I ran PBE calculations in VASP 6.6.1 for 8 films with (100) faces that contain germanium, and the table collects the resulting work function and surface energy.

```
crystal         crystal structure    film  work function (eV)  surface energy (J/m²)
ZrGe(100)                    Pnma  14.2 Å                2.78                    2.0
Ni2SiGe(100)               Pmn2_1  10.2 Å                4.67                    1.6
TiPtSiGe(100)              Pmn2_1   5.4 Å                4.50                    1.5
NiRuGe2(100)                 P2_1  14.3 Å                4.41                    1.4
CaBe2Ge2(100)              P4/nmm  10.1 Å                4.07                    0.9
LiBe2GePb(100)             P4/nmm   5.9 Å                3.96                    0.4
GeSn(100)                    Fmmm   8.2 Å                4.16                    0.4
Ge2Sn3(100)                P4/mbm  12.0 Å                4.09                    0.3
```

Here the work function and the surface energy appear to go their own ways. Of all the crystals in the table, ZrGe(100) has the highest surface energy, 2.0 J/m². The lowest surface energy, 0.3 J/m², belongs to Ge2Sn3(100).